### Calculated effective electron mass and minimum direct gap across crystals that contain nitrogen

We compute the effective electron mass and minimum direct gap of 15 crystals that contain nitrogen with PBEsol, using VASP, and collect the results in the table. The crystal structures stem from an earlier PBE relaxation. We derive the mean atomic mass from the formula, not from the calculations.

```
crystal             mean atomic mass (u)  electron mass (mₑ)  minimum direct gap (eV)
Zn2GeSnN4 (Pc)                      47.3                0.09                      0.7
ZrGe2N4 (R3m)                       41.8                0.13                      0.8
Ge3Sn3N8 (Pm)                       49.0                0.14                      0.5
Ge2SnN4 (P2_1/m)                    45.7                0.16                      0.9
HfGe5N8 (I-4)                       46.7                0.20                      1.1
Ge5SnN8 (Pm)                        42.4                0.20                      1.3
ScAl2InN4 (Pm)                      33.7                0.25                      2.1
BaLi4N2 (I4_1/amd)                  27.6                0.28                      1.0
YSc2GaN4 (R3m)                      38.1                0.32                      1.4
SiGeN2O (P2_1)                      28.9                0.42                      3.6
YScInN3 (P3m1)                      48.5                0.47                      2.0
Hf3Si3N8 (R-3m)                     52.3                0.48                      1.8
ScAl2InN4 (R3m)                     33.7                0.55                      2.4
ScInN2 (R-3m)                       46.9                0.69                      2.3
YAl3B2N6 (P3m1)                     23.0                1.49                      2.5
```

A larger minimum direct gap tends to go with a larger effective electron mass in this set. An exception is SiGeN2O, whose minimum direct gap of 3.6 eV is larger than that of ScInN2 (2.3 eV), while its effective electron mass, 0.42 mₑ, is smaller than that of ScInN2, 0.69 mₑ.